For 9 crystals of space group C2/c, we calculated the band gap, volume per atom and density with PBE, using VASP. The results are collected in the following table. The mean atomic mass in the table is not a calculated result. It follows directly from the formula.

```
crystal   mean atomic mass (u)  band gap (eV)  volume per atom (Å³)  density (g/cm³)
Li4B2O5                  11.76            4.9                  9.13             2.14
ZnP2O6                   24.81            4.6                 11.98             3.44
TaNbH2O6                 37.19            3.7                 13.01             4.75
Al2Ge2O7                 28.29            3.4                 11.90             3.95
CuSbS2                   62.36            1.0                 21.87             4.73
Zr2CN                    52.12            0.0                 12.61             6.86
TaNb2C3                  67.13            0.0                 11.25             9.91
TiSiGe                   49.53            0.0                 15.16             5.43
SrLaI4                  122.36            0.0                 40.34             5.04
```

- The highest density in the table belongs to TaNb2C3, with 9.91 g/cm³, and the lowest to Li4B2O5, with 2.14 g/cm³.
- Crystals with a higher density mostly have a smaller band gap.
- An exception: TaNbH2O6 has a density of 4.75 g/cm³ and Al2Ge2O7 one of 3.95 g/cm³, so the density of TaNbH2O6 is higher. Even so, the band gap of TaNbH2O6 (3.7 eV) is larger than that of Al2Ge2O7 (3.4 eV).

Measured band gaps are usually larger than those calculated with PBE.